### A table of gap between filled and empty levels and maximum atomic spin moment for point defects in crystals that contain potassium

This table lists the gap between filled and empty levels and maximum atomic spin moment of 12 point defects in crystals that contain potassium. All values were calculated with PBE in GPAW 26.7.0. Keep in mind where the structures come from. They were relaxed earlier with PBEsol.

```
crystal    crystal structure                              defect  gap between filled and empty levels (eV)  max. spin moment of an atom (μB)
KCrAs2S7                  C2          Te-doped, cell of 33 atoms                                     0.459                              2.54
K3Na3B2S6                P-1          Sb-doped, cell of 28 atoms                                     0.542                              0.27
KCl                rock salt          Se-doped, cell of 32 atoms                                     0.000                              0.35
KMgH3       cubic perovskite         H vacancy, cell of 39 atoms                                     0.396                              0.03
KFeSe2                  C2/c          Cd-doped, cell of 32 atoms                                     0.000                              2.85
KNaI2                   R-3m          Te-doped, cell of 28 atoms                                     0.247                              0.32
RbKAlAgF6              F-43m        Ag vacancy, cell of 39 atoms                                     0.000                              0.24
K2ZrSb2S6                P-3  S-on-Sb antisite, cell of 33 atoms                                     0.298                              0.17
KBe2BO3F2                R32         F vacancy, cell of 35 atoms                                     0.631                              0.07
KMgF3       cubic perovskite        Mg vacancy, cell of 39 atoms                                     0.000                              0.16
K3Li3AsP                 R3m          Sn-doped, cell of 32 atoms                                     0.000                              0.17
KNa4Cl5                 Immm    H interstitial, cell of 31 atoms                                     2.092                              0.23
```

Start with the extremes. Cd-doped KFeSe2 has the largest maximum atomic spin moment in the table, at 2.85 μB. The H vacancy in KMgH3 has the smallest, at 0.03 μB. Now compare maximum atomic spin moment and gap between filled and empty levels. In this table there is no clear relation between them.